**Calculated density, formation energy and volume per atom of crystals that contain nitrogen**

The table lists density, formation energy and volume per atom for 11 crystals that contain nitrogen, calculated with LDA in SIESTA. The column for mean atomic mass is computed from the formula alone.

| crystal | density (g/cm³) | formation energy (eV/atom) | volume per atom (Å³) | mean atomic mass (u) |
|---|---|---|---|---|
| MgSiN2 (P3m1) | 3.123 | -1.33 | 10.69 | 20.10 |
| Al3P5N8 (Pmm2) | 3.192 | -0.30 | 11.31 | 21.74 |
| Sc2AlN3 (I4/mmm) | 4.343 | -2.22 | 10.13 | 26.49 |
| Zr3Si3N8 (R-3m) | 5.161 | -1.54 | 10.80 | 33.57 |
| Ti5Nb2N7 (C2/m) | 6.506 | -2.20 | 9.54 | 37.37 |
| YAl2InN4 (C2/m) | 6.104 | -1.38 | 10.67 | 39.21 |
| B2SbN (P3m1) | 5.592 | 0.50 | 11.68 | 39.35 |
| Sc2InN3 (P2_1/m) | 5.984 | -1.76 | 11.41 | 41.13 |
| Ga6AsP3N2 (P1) | 5.071 | -0.47 | 16.76 | 51.18 |
| Zr3HfN4 (P-6m2) | 9.156 | -2.39 | 11.52 | 63.52 |
| In2PN (Cm) | 5.769 | -0.17 | 19.76 | 68.66 |

The largest volume per atom in the table belongs to In2PN (19.76 Å³), the smallest to Ti5Nb2N7 (9.54 Å³). Volume per atom and mean atomic mass tend to move together here. Crystals with a larger volume per atom mostly show a higher mean atomic mass. The tendency does not hold for MgSiN2 compared with Ti5Nb2N7. With volume per atom values of 10.69 Å³ and 9.54 Å³, their mean atomic masses are 20.10 u and 37.37 u, so the mean atomic mass of MgSiN2 is lower. The mean volume per atom is 15.94 Å³ among the 3 crystals that contain phosphorus and 10.80 Å³ among the rest.